Computed lattice parameter a and density for crystals of space group Pm-3m that contain gallium

For 6 crystals of space group Pm-3m that contain gallium we calculated the lattice parameter a and density with WC, using GPAW 26.7.0. The results are collected in the table below. Do not count the mean atomic mass among the computed results. It is fixed by the formula.

```
crystal  mean atomic mass (u)  a (Å)  density (g/cm³)
LaGa6                    79.6   5.86            4.588
GaCo3N                   52.1   3.71            8.445
Cr3GaN                   47.9   3.79            7.316
GaFe3N                   50.3   3.70            8.215
Mn3GaC                   49.3   3.78            7.594
GaCd3N                   84.2   4.55            7.443
```

Sorting by lattice parameter a and by density gives broadly opposite orders, since crystals with a larger lattice parameter a tend to have a lower density. When GaCo3N and GaFe3N are compared, the tendency is reversed: GaCo3N has the larger lattice parameter a, 3.71 Å against 3.70 Å, yet its density is higher, 8.445 g/cm³ against 8.215 g/cm³. The lattice parameter a spans a range from 3.70 Å for GaFe3N up to 5.86 Å for LaGa6.